The table lists outward shift of the neighbours, defect formation energy and density of states near the Fermi level for 15 point defects in crystals that contain silver, calculated with PBEsol in VASP 6.6.1.

| crystal | crystal structure | defect | mean outward shift of neighbours (Å) | defect formation energy (eV) | DOS within 0.4 eV of the Fermi level (states/eV per atom) |
|---|---|---|---|---|---|
| Cu3Ag2Se4 | P-43m | Ag vacancy (site 2 of 2), cell of 35 atoms | -0.289 | -0.091 | 0.697 |
| Ta2Cu3Ag | P3m1 | Cu-on-Ag antisite, cell of 24 atoms | -0.032 | -0.034 | 0.565 |
| CdAg | CsCl type | Ag-on-Cd antisite, cell of 32 atoms | -0.018 | -0.021 | 0.251 |
| Al3CoAg2 | P3m1 | Co-on-Ag antisite (next to 6 Ag, 3 Al and 3 Co), cell of 24 atoms | -0.089 | 0.171 | 0.646 |
| InAg5SnSb | Pmm2 | Sn-on-In antisite, cell of 32 atoms | 0.033 | 0.218 | 0.322 |
| SrAg4SbAs | R3m | Ag vacancy (6-fold site), cell of 27 atoms | -0.186 | 0.279 | 0.176 |
| CoCuAg2 | Cm | Co-on-Ag antisite (next to 7 Ag, 3 Co and 2 Cu), cell of 24 atoms | -0.073 | 0.334 | 0.946 |
| Al3Cu2Ag | P2/m | Al vacancy (next to 4 Ag, 6 Al and 2 Cu), cell of 35 atoms | -0.033 | 0.607 | 0.318 |
| AlAg | WC type | Al-on-Ag antisite, cell of 36 atoms | 0.001 | 0.655 | 0.305 |
| MgAg2 | Cmcm | Ag vacancy, cell of 35 atoms | -0.029 | 0.679 | 0.330 |
| Al3Ag | Cmmm | Al vacancy (next to 2 Ag and 10 Al), cell of 31 atoms | -0.045 | 0.714 | 0.366 |
| CaAg | Cmcm | Ag vacancy, cell of 23 atoms | 0.003 | 0.795 | 0.572 |
| Ag3As | P6_3cm | As vacancy, cell of 23 atoms | -0.156 | 0.886 | 0.260 |
| YAg | CsCl type | Y vacancy, cell of 31 atoms | 0.135 | 1.520 | 0.786 |
| ScAlAg2 | Heusler | Sc vacancy, cell of 31 atoms | -0.383 | 1.692 | 0.435 |

The Sc vacancy in ScAlAg2 has the highest defect formation energy in the table, 1.692 eV. The lowest defect formation energy, -0.091 eV, belongs to the Ag vacancy in Cu3Ag2Se4. Across these crystals, the outward shift of the neighbours gives no clear indication of the defect formation energy.

Only neutral defects are considered. Atoms are exchanged with the pure elements.